Calculated effective hole mass, minimum optical phonon frequency and effective electron mass of crystals of three elements

Calculations with vdW-DF-C09 in SIESTA supplied the effective hole mass, minimum optical phonon frequency and effective electron mass of the 10 crystals of three elements shown in the table.

| crystal | structure | hole mass (mₑ) | min. optical phonon at Γ (cm⁻¹) | electron mass (mₑ) |
|---|---|---|---|---|
| Zn3TeSe2 | I-4m2 | 0.205 | 43.4 | 0.084 |
| RbTlH2 | P4/mmm | 0.380 | -112.2 | 0.204 |
| HfPtS4 | P2/m | 0.523 | -86.5 | 0.432 |
| ZnSiN2 | R3m | 0.554 | 159.6 | 0.216 |
| Ca2SO | P4/mmm | 0.664 | -149.4 | 0.381 |
| Mg3TeSe2 | I-4m2 | 0.764 | 40.5 | 0.190 |
| LuGaO3 | cubic perovskite | 0.768 | -162.5 | 0.469 |
| YGaO3 | cubic perovskite | 0.768 | -152.2 | 0.479 |
| Sc2Zn2S5 | P-3m1 | 0.982 | 51.2 | 0.390 |
| Si2CO6 | C2 | 3.106 | 134.9 | 0.576 |

The minimum optical phonon frequency ranges from -162.5 cm⁻¹ for LuGaO3 to 159.6 cm⁻¹ for ZnSiN2. The minimum optical phonon frequency does not follow the effective electron mass in any evident manner here. The 3 crystals that contain zinc have a mean minimum optical phonon frequency of 84.7 cm⁻¹. For the others, the mean is -69.6 cm⁻¹. In the table, negative phonon frequencies denote imaginary frequencies, which indicate that the structure is not stable in this form.